# Computed volume per atom and effective electron mass for crystals of space group R-3m

The table below lists the calculated volume per atom and effective electron mass of 9 crystals of space group R-3m. All values were obtained with PBEsol+D3(BJ) in GPAW 26.7.0.

```
crystal  volume per atom (Å³)  electron mass (mₑ)
NaICl2                   27.1                0.87
Cs2BrCl                  41.4                0.37
NaInCl4                  22.7                0.43
AgHF2                    13.6                0.54
LiGaO2                    8.8                0.40
B6O                       7.2                0.34
K2BrCl                   30.5                0.39
LiAlO2                    8.0                0.52
LiICl2                   28.8                1.28
```

The values of the volume per atom span from 7.2 Å³, found for B6O, to 41.4 Å³, found for Cs2BrCl. The effective electron mass does not follow the volume per atom in any evident way across this set.